# Calculated degree of spin polarisation near the Fermi level, Drude plasma energy, product of resistivity and mean free path and formation energy for crystals that contain cobalt

The table lists the degree of spin polarisation near the Fermi level, Drude plasma energy, product of resistivity and mean free path and formation energy of 6 crystals that contain cobalt, all calculated with PBE in VASP 6.6.1.

```
crystal  structure  degree of spin polarisation (%)  Drude plasma energy (eV)  resistivity × mean free path (×10⁻¹⁶ Ω m²)  formation energy (eV/atom)
AlCoCu        P3m1                               49                       5.0                                        11.0                       −0.03
Al2CoNi        R3m                               47                       5.2                                         9.1                       −0.10
CoAg2Ru    Heusler                               70                       5.2                                         7.8                        0.73
CoSi     CsCl type                               58                       5.5                                         8.5                       −0.41
FeCoNi2       Cmmm                               61                       6.1                                         7.7                       −0.04
FeCo2Ni       P4mm                               61                       6.1                                         7.2                       −0.01
```

The formation energy ranges from −0.41 eV/atom for CoSi to 0.73 eV/atom for CoAg2Ru. Crystals with a higher formation energy mostly have a higher degree of spin polarisation near the Fermi level as well. The tendency fails for AlCoCu against CoSi: the formation energy of AlCoCu is higher (−0.03 eV/atom versus −0.41 eV/atom), and still its degree of spin polarisation near the Fermi level is lower (49 % versus 58 %).